This screening covers 14 films that contain oxygen. For each crystal, the electron affinity and net spin moment per atom were computed at the HSE06 level using the unnamed code.

| crystal | crystal structure | film | electron affinity (eV) | net moment per atom (μB) |
|---|---|---|---|---|
| MoO2(311) | fluorite | 8.9 Å | 3.524 | 0.67 |
| La2MgMnO6(11-20) | R-3 | 11.0 Å | 3.749 | 0.30 |
| NiMoO4(110) | Cmcm | 9.4 Å | 3.295 | 0.33 |
| Mn2As2O7(110) | C2/m | 10.4 Å | 3.729 | 0.91 |
| BaY2NiO5(100) | Immm | 3.7 Å | 1.513 | 0.22 |
| SrCoGe2O6(001) | C2/c | 7.9 Å | 2.621 | 0.30 |
| NiWO4(010) | P2/c | 16.9 Å | 5.527 | 0.33 |
| CoAs2O6(10-11) | P-31m | 9.1 Å | 4.645 | 0.33 |
| Nb2Cu3O8(001) | P-1 | 11.5 Å | 5.659 | 0.23 |
| MgVO3(110) | Cmcm | 18.6 Å | 2.220 | 0.20 |
| CuWO4(001) | P2/c | 10.0 Å | 5.696 | 0.17 |
| Ba2CuP2O8(001) | C2/m | 19.8 Å | 3.076 | 0.08 |
| Mg4VO5(001) | I4/m | 6.4 Å | 1.357 | 0.30 |
| Co2As2O7(110) | C2/m | 5.0 Å | 4.111 | 0.55 |

The data give no sign of a systematic connection between net spin moment per atom and electron affinity. The net spin moment per atom of Mn2As2O7(110) is the largest in this set, at 0.91 μB. At the other end, Ba2CuP2O8(001) has a net spin moment per atom of 0.08 μB. Splitting the table helps here. The 3 crystals that contain arsenic average 0.60 μB in net spin moment per atom, and the rest average 0.28 μB.